# Results for films with (110) faces: ionisation energy, electron affinity and minimum direct gap

For each of 9 films with (110) faces, the workflow calculated the ionisation energy, electron affinity and minimum direct gap with LDA, using CP2K. The results are collected in the following table. The structures used here were relaxed beforehand with PBEsol, a separate method from the one used for the properties.

\begin{tabular}{lrrrrr}
\hline
crystal & crystal structure & film & ionisation energy (eV) & electron affinity (eV) & minimum direct gap (eV) \\
\hline
Pb2TeSe(110) & Pmc2\_1 & 12.9 Å & 4.821 & 4.20 & 0.6 \\
Ge(110) & Ia-3 & 7.4 Å, H-capped & 4.170 & 3.58 & 0.6 \\
AlGaInSb2P(110) & C222\_1 & 11.5 Å & 4.582 & 3.89 & 0.7 \\
InAlN2(110) & I-42d & 8.3 Å & 5.561 & 4.65 & 1.0 \\
InCuTe2(110) & I-42d & 4.4 Å & 5.000 & 4.08 & 1.0 \\
ScN(110) & rock salt & 6.3 Å & 3.797 & 2.98 & 1.0 \\
Al7As5P2(110) & – & 14 Å, P at the surface & 5.538 & 4.74 & 1.3 \\
GaAlN2(110) & – & 8 Å, Al at the surface & 4.626 & 3.82 & 1.6 \\
NaAgCl2(110) & P4/mmm & 11.0 Å & 5.299 & 4.17 & 2.4 \\
\hline
\end{tabular}

For most pairs of crystals in the table, the one whose electron affinity is larger also has the higher ionisation energy. One exception is Pb2TeSe(110) compared with InCuTe2(110). Although the electron affinity of Pb2TeSe(110) is larger, at 4.20 eV against 4.08 eV, its ionisation energy of 4.821 eV is lower than the 5.000 eV of InCuTe2(110).